# Table of band gap and mean nearest-neighbour distance for crystals of space group P6_422

My calculations with PBE in Quantum ESPRESSO 7.5 gave the band gap and mean nearest-neighbour distance of the 11 crystals of space group P6_422 shown in the table.

```
crystal  band gap (eV)  mean nearest-neighbour distance (Å)
GeO2               3.0                                 1.75
HfO2               4.4                                 1.96
SiO2               5.6                                 1.62
BSbO4              2.1                                 1.54
TaSi2              0.0                                 2.58
MgTe               1.6                                 2.84
WSi2               0.0                                 2.58
CrSi2              0.3                                 2.47
WPb2               0.0                                 2.99
CO2                6.2                                 1.39
WSn2               0.0                                 2.92
```

Crystals with a larger mean nearest-neighbour distance mostly have a smaller band gap, though this is a tendency and not a strict rule. An example that breaks the pattern is HfO2 compared with BSbO4. Its mean nearest-neighbour distance (1.96 Å) is larger than that of BSbO4 (1.54 Å), and still its band gap (4.4 eV) is larger than the 2.1 eV of BSbO4. I also looked at the series CO2 6.2 eV, SiO2 5.6 eV, GeO2 3.0 eV. Here a single element is replaced by the next one down its group, and each replacement lowers the band gap.